**Calculated formation energy and Young's modulus of crystals of space group P2/m**

The following values of formation energy and Young's modulus for 19 crystals of space group P2/m are calculated, not measured. The calculations used PET-OMat-S+D3(BJ) as implemented in UPET 0.3.1.

| crystal | formation energy (eV/atom) | Young's modulus (GPa) |
|---|---|---|
| NaLaMg4P4 | -0.87 | 94.34 |
| MgAlSe2I | -0.76 | 44.32 |
| MgPb3I8 | -1.04 | 17.38 |
| BiSbSe2S | -0.37 | 47.86 |
| TaBiBr8 | -1.04 | 17.33 |
| Ga4TeSe2S | -0.51 | 42.59 |
| Ca2Mg4Se3S3 | -1.67 | 112.01 |
| YScAlInN4 | -1.23 | 273.81 |
| Sc5AlN6 | -1.96 | 375.27 |
| ZrSnS4 | -1.05 | 57.35 |
| CaYScTe2Se2 | -1.64 | 67.85 |
| YSc2InN4 | -1.48 | 291.98 |
| ScAgBr4 | -1.48 | 20.55 |
| ScAgCl4 | -1.78 | 16.48 |
| Al2PBrCl2 | -1.16 | 21.25 |
| Bi2Sb2Te5Se | -0.21 | 45.07 |
| MgCdCl4 | -1.74 | 26.23 |
| Sc3AlIn2N6 | -1.16 | 325.12 |
| ScAgI4 | -1.17 | 22.92 |

The formation energy is highest for Bi2Sb2Te5Se, at -0.21 eV/atom, and lowest for Sc5AlN6, at -1.96 eV/atom. The Young's modulus and the formation energy do not appear to be related in any consistent way here. Along the series ScAgCl4 -1.78 eV/atom, ScAgBr4 -1.48 eV/atom, ScAgI4 -1.17 eV/atom, in which one element is replaced by the next down its group, the formation energy rises at each step. Crystals that contain bismuth, of which there are 3, have a mean formation energy of -0.54 eV/atom. The rest average -1.29 eV/atom.

It should be borne in mind that such calculations do not establish whether all of these crystals can be made. Some are only on paper.